### Density of states near the Fermi level and degree of spin polarisation near the Fermi level of crystals of space group P6_3/mmc

This table covers 8 crystals of space group P6_3/mmc. Its columns give the density of states near the Fermi level and degree of spin polarisation near the Fermi level. The numbers come from PBEsol calculations run in VASP.

```
crystal  DOS within 0.2 eV of the Fermi level (states/eV per atom)  degree of spin polarisation (%)
TiCuBi                                                       0.956                                6
NdAlAu                                                       2.345                               74
NdAuPb                                                       2.320                               81
InNi3                                                        1.133                               37
MnTe                                                         0.708                               27
MnGaPt                                                       0.580                               31
TiMnN2                                                       0.716                                9
InCoNi                                                       1.146                               35
```

The degree of spin polarisation near the Fermi level and the density of states near the Fermi level tend to move together. Where the degree of spin polarisation near the Fermi level is higher, the density of states near the Fermi level is usually higher too. A few crystals may not follow this. Here is one exception. The degree of spin polarisation near the Fermi level of MnGaPt is 31 %, and that of TiCuBi is 6 %. So MnGaPt has the higher degree of spin polarisation near the Fermi level. But the density of states near the Fermi level of MnGaPt is lower: 0.580 states/eV per atom, compared with 0.956 states/eV per atom for TiCuBi.